**Calculated outward shift of the neighbours and maximum shift of a host atom of point defects in crystals that contain silicon**

The table below lists the outward shift of the neighbours and maximum shift of a host atom of 8 point defects in crystals that contain silicon. All values were calculated with PET-OMat-S in UPET.

| crystal | crystal structure | defect | mean outward shift of neighbours (Å) | max. shift of a host atom (Å) |
|---|---|---|---|---|
| Si2SnC | R3m | Si vacancy (next to 1 C), cell of 27 atoms | -0.043 | 0.51 |
| K6Si2O7 | P2_1/c | K vacancy (site 1 of 3), cell of 29 atoms | 0.149 | 0.44 |
| SiSn5 | P-3m1 | Si-on-Sn antisite (site 2 of 5), cell of 36 atoms | -0.176 | 0.21 |
| SiC | R3m | Si vacancy (site 3 of 5), cell of 39 atoms | 0.179 | 0.20 |
| SiGeSn2O8 | P2 | Sn-on-Ge antisite, cell of 48 atoms | 0.117 | 0.16 |
| TiSi4C5 | R3m | C vacancy (site 4 of 5), cell of 39 atoms | -0.069 | 0.08 |
| Si5GeN8 | Pm | Ge-on-Si antisite (site 2 of 5), cell of 28 atoms | 0.076 | 0.08 |
| WMoSi2Ge2 | C2/m | W-on-Mo antisite, cell of 36 atoms | 0.002 | 0.00 |

The outward shift of the neighbours does not appear to depend in any clear way on the maximum shift of a host atom for these crystals. If you separate out the 3 crystals that contain germanium, their mean maximum shift of a host atom comes to 0.08 Å. The remaining crystals have a mean of 0.29 Å.